Films with (11-20) faces, calculated work function and density of states near the Fermi level

I calculated the work function and density of states near the Fermi level for 16 films with (11-20) faces with PBEsol, using CP2K 2026.2, and list the results below. The geometries come from a prior relaxation with PBE.

<table>
<tr><th>crystal</th><th>crystal structure</th><th>film</th><th>work function (eV)</th><th>DOS within 0.2 eV of the Fermi level (states/eV per atom)</th></tr>
<tr><td>HfTiCN(11-20)</td><td>R3m</td><td>4.7 Å</td><td>3.585</td><td>0.34</td></tr>
<tr><td>TaWN2(11-20)</td><td>P-6m2</td><td>8.7 Å</td><td>4.538</td><td>0.35</td></tr>
<tr><td>WSiC2(11-20)</td><td>R3m</td><td>7.8 Å</td><td>4.778</td><td>0.41</td></tr>
<tr><td>TaNbC2(11-20)</td><td>R-3m</td><td>7.9 Å</td><td>4.163</td><td>0.48</td></tr>
<tr><td>Ga3CoCu(11-20)</td><td>P3m1</td><td>6.2 Å</td><td>4.798</td><td>0.53</td></tr>
<tr><td>ZrHfTi2N4(11-20)</td><td>R-3m</td><td>6.3 Å</td><td>3.141</td><td>0.54</td></tr>
<tr><td>TiNbInC(11-20)</td><td>P-6m2</td><td>7.9 Å</td><td>3.669</td><td>0.55</td></tr>
<tr><td>CoPdO2(11-20)</td><td>R-3m</td><td>8.6 Å</td><td>4.633</td><td>0.57</td></tr>
<tr><td>MnCrTe2(11-20)</td><td>R3m</td><td>4.4 Å</td><td>4.646</td><td>0.58</td></tr>
<tr><td>NbN(11-20)</td><td>WC type</td><td>5.9 Å</td><td>4.076</td><td>0.63</td></tr>
<tr><td>ZrHfN2(11-20)</td><td>P-6m2</td><td>4.8 Å</td><td>3.659</td><td>0.66</td></tr>
<tr><td>HfVN2(11-20)</td><td>P-6m2</td><td>7.4 Å</td><td>3.905</td><td>0.67</td></tr>
<tr><td>CaV2As2(11-20)</td><td>P-3m1</td><td>7.9 Å</td><td>3.791</td><td>0.75</td></tr>
<tr><td>ZnCuSeS(11-20)</td><td>P3m1</td><td>5.7 Å</td><td>5.659</td><td>0.79</td></tr>
<tr><td>AlRuW(11-20)</td><td>P3m1</td><td>7.1 Å</td><td>4.366</td><td>0.84</td></tr>
<tr><td>IrRu(11-20)</td><td>WC type</td><td>8.2 Å</td><td>4.878</td><td>1.56</td></tr>
</table>

Of all entries, ZnCuSeS(11-20) shows the largest work function (5.659 eV) and ZrHfTi2N4(11-20) the smallest (3.141 eV). For these crystals, density of states near the Fermi level and work function appear unrelated. I find a mean work function of 3.465 eV for the 3 crystals that contain titanium and of 4.453 eV for the remainder.